For 13 crystals that contain antimony, the table gives the volume per atom and formation energy as we calculate them with LDA, using CP2K. LDA typically underestimates volumes a little, so the densities it gives are slightly high.

| crystal | structure | volume per atom (Å³) | formation energy (eV/atom) |
|---|---|---|---|
| AlGa2In2Sb5 | R3m | 30.3 | -0.120 |
| Ga3In2Sb5 | R3m | 30.2 | -0.116 |
| Ga2In4Sb3As3 | P3m1 | 28.8 | -0.134 |
| BiSbTeSe2 | Cm | 28.3 | -0.248 |
| Pb3Sb | Pmmm | 28.3 | 0.031 |
| Bi2Sb2Te2Se3S | Pm | 27.8 | -0.207 |
| AlIn2SbAs2 | I-4m2 | 27.6 | -0.221 |
| Y4GaSb | R-3m | 27.5 | -0.543 |
| Al2InBSb4 | R3m | 26.9 | 0.139 |
| Ga4In2Sb5N | P3m1 | 26.9 | 0.072 |
| Ga5BSb5As | Pmm2 | 25.0 | 0.015 |
| Zn2Sn2SbP3 | C2 | 23.5 | -0.123 |
| Al2Ga4SbAs2P3 | Cm | 21.8 | -0.371 |

The formation energy ranges from -0.543 eV/atom for Y4GaSb to 0.139 eV/atom for Al2InBSb4. The volume per atom does not follow the formation energy in any clear way in this set.